The table lists the band gap and volume per atom of 10 crystals of space group C2. All values were calculated with r2SCAN+D3(BJ)-ATM in the unnamed code.

\begin{tabular}{lrr}
\hline
crystal & band gap (eV) & volume per atom (Å³) \\
\hline
Si4GeSnO12 & 4.5 & 13.17 \\
In2Cu2SeS3 & 0.3 & 21.74 \\
In2Ag2SeS3 & 0.7 & 25.09 \\
P4S3O3 & 2.3 & 18.79 \\
In2Au2SeS3 & 1.7 & 24.75 \\
Bi4S3O3 & 1.3 & 21.69 \\
Ti3MoSi2C6 & 0.0 & 12.06 \\
LuYCl6 & 5.2 & 29.64 \\
TaNb3P4 & 0.0 & 15.76 \\
ScAlIn2N4 & 2.2 & 11.24 \\
\hline
\end{tabular}

No clear tendency links the band gap to the volume per atom in these data. Consider In2Cu2SeS3 0.3 eV, In2Ag2SeS3 0.7 eV, In2Au2SeS3 1.7 eV. One element is replaced by the next one down its group. The band gap rises every time.

It cannot be concluded from calculations of this kind that every crystal listed can be made. Some of them exist only on paper.